### Calculated density and volume per atom for crystals that contain aluminium

We calculated the density and volume per atom of 10 crystals that contain aluminium with PBE+D3(BJ), using VASP 6.6.1. The results are shown in the table below. The mean atomic mass is given for reference. It follows from the formula and is not something the calculations produce.

| crystal | structure | density (g/cm³) | volume per atom (Å³) | mean atomic mass (u) |
|---|---|---|---|---|
| Al2Cu | P4/mmm | 4.1 | 15.7 | 39.17 |
| AlRu | CsCl type | 8.1 | 13.1 | 64.03 |
| AlSi16 | P1 | 2.5 | 18.8 | 28.02 |
| YAl2 | cubic Laves | 4.0 | 19.6 | 47.62 |
| AlSe4 | P4/mmm | 4.9 | 23.0 | 68.57 |
| AlNi | CsCl type | 6.1 | 11.7 | 42.84 |
| Ti3Al | P6_3/mmc | 4.5 | 15.9 | 42.65 |
| AlNi3 | Cu3Au type | 7.7 | 10.9 | 50.77 |
| AlCo | CsCl type | 6.4 | 11.2 | 42.96 |
| Al3Pd | Cu3Au type | 5.2 | 14.9 | 46.84 |

As a rule, crystals with a larger volume per atom have a lower density, though the rule does not hold in every case. One exception is given by AlRu and AlCo, with values of volume per atom of 13.1 Å³ and 11.2 Å³ and values of density of 8.1 g/cm³ and 6.4 g/cm³. Here the crystal with the larger volume per atom, AlRu, has the higher density. At first it may seem odd that AlRu is denser than AlCo while having the larger volume per atom. The explanation lies in the atoms themselves: in AlRu they are heavier on average, 64.03 u against 42.96 u. Since density is mean atomic mass over volume per atom, this is enough to make AlRu the denser crystal. Among these crystals, the density is highest for AlRu, where it reaches 8.1 g/cm³. It is lowest for AlSi16, at 2.5 g/cm³.